**Crystals with the rock-salt structure: calculated lattice parameter a and elastic constant C12**

I ran r2SCAN+rVV10 calculations in VASP 6.6.1 for 8 crystals with the rock-salt structure, and the table below gives the lattice parameter a and elastic constant C12 that came out of them.

```
crystal  a (Å)  C12 (GPa)
VN       4.104      177.1
ScN      4.500      109.8
CdSe     5.666       46.8
SnSb     6.112       23.0
YSb      6.192       18.9
YBi      6.297       17.8
EuTe     6.494        5.8
RbH      5.953        3.9
```

Of all the crystals in the table, VN has the highest elastic constant C12, at 177.1 GPa, while RbH has the lowest, at 3.9 GPa. The lattice parameter a and the elastic constant C12 broadly run against each other here, so that a larger lattice parameter a usually comes with a lower elastic constant C12. Not every pair fits, though. YSb has a lattice parameter a of 6.192 Å and RbH one of 5.953 Å, so YSb is the one with the larger lattice parameter a, and still its elastic constant C12 of 18.9 GPa is higher than the 3.9 GPa of RbH.